## Computed maximum atomic spin moment and gap between filled and empty levels of point defects in crystals that contain bismuth

We calculated the maximum atomic spin moment and gap between filled and empty levels of 6 point defects in crystals that contain bismuth with HSE06, using VASP, and collected the results in the table below. Before these calculations, all structures were relaxed with PBE+D3(BJ).

```
crystal       crystal structure                                                                     defect  max. spin moment of an atom (μB)  gap between filled and empty levels (eV)
BiSbTe2Se                   R3m                       Sb vacancy (next to 3 Se and 3 Te), cell of 29 atoms                              0.08                                      0.00
BiTeCl                   P6_3mc  Bi interstitial, −1% biaxial strain in the (0001) plane, cell of 25 atoms                              0.39                                      0.36
Bi2Te2Se                   R-3m                                        Se-on-Bi antisite, cell of 35 atoms                              0.11                                      0.12
BiI                        C2/m                                                 Sn-doped, cell of 24 atoms                              0.26                                      0.13
Bi2SeO5                    Aem2                                                 Sn-doped, cell of 32 atoms                              0.45                                      1.27
Bi2Sb2Te3Se3                R3m                                 Sb vacancy (site 2 of 2), cell of 29 atoms                              0.16                                      0.00
```

There is a tendency for a larger gap between filled and empty levels to come with a larger maximum atomic spin moment, with some exceptions. One exception is the Se-on-Bi antisite in Bi2Te2Se compared with the Sb vacancy in Bi2Sb2Te3Se3: the Se-on-Bi antisite in Bi2Te2Se has the larger gap between filled and empty levels of the two (0.12 eV against 0.00 eV), yet its maximum atomic spin moment is smaller (0.11 μB against 0.16 μB).